Below are 11 crystals of space group P-6m2. For each one the table gives the elastic constant C12, density and elastic constant C11, as calculated with MACE-MPA-0 in MACE.

```
crystal     C12 (GPa)  density (g/cm³)  C11 (GPa)
Tl3BrCl2        16.79            5.793         22
La2Be3As4       41.77            4.559        104
Pd4Bi3Sb        81.16           10.745        113
Ni4Te3Se        91.04            8.039        145
Y2CrCoO6       116.11            5.017        202
LuCo4Ni        134.10            9.640        252
Ni2Pt2SiGe     216.57           12.640        257
Ru4GeSn        276.95           10.955        266
Ti4AlInN2       76.75            5.402        273
TaAlCo6        184.91            9.829        292
W2Mo3N5        337.72           12.169        698
```

A higher elastic constant C12 mostly comes with a higher density in this table, though not in every case. Exceptions exist. Take Y2CrCoO6: its elastic constant C12, 116.11 GPa, is higher than that of Tl3BrCl2, 16.79 GPa. Yet its density, 5.017 g/cm³, is lower than that of Tl3BrCl2, 5.793 g/cm³.

Whether every one of these crystals can be synthesised is not something these calculations answer, and a few are purely hypothetical.